### Table of minimum direct gaps for crystals that contain magnesium

What follows is a table of minimum direct gaps for 8 crystals that contain magnesium, computed with PBE+D3(BJ) in CP2K. Before these calculations, the structures were relaxed with PBEsol, which is a different method from the one used for the values here. Only the mean atomic mass is not a calculated value here. It is taken from the formula of each crystal.

| crystal | minimum direct gap (eV) | mean atomic mass (u) |
|---|---|---|
| Mg3Zn2O5 (Immm) | 2.431 | 28 |
| Mg2P2O7 (C2/m) | 5.712 | 20 |
| MgZn5O6 (C2) | 1.075 | 37 |
| MgSe2O5 (C2/c) | 3.454 | 33 |
| MgZn3O4 (Cm) | 1.318 | 36 |
| Mg2ZnO3 (C2/m) | 3.414 | 27 |
| MgZnO2 (P3m1) | 1.702 | 30 |
| MgS (rock salt) | 3.723 | 28 |

There is a tendency for a larger minimum direct gap to go with a lower mean atomic mass. It is a tendency, not a strict rule. An example that does not fit is MgSe2O5, whose minimum direct gap of 3.454 eV is larger than the 2.431 eV of Mg3Zn2O5, while its mean atomic mass, at 33 u, is higher than the 28 u of Mg3Zn2O5. Of the crystals in the table, Mg2P2O7 has the largest minimum direct gap (5.712 eV) and MgZn5O6 the smallest minimum direct gap (1.075 eV).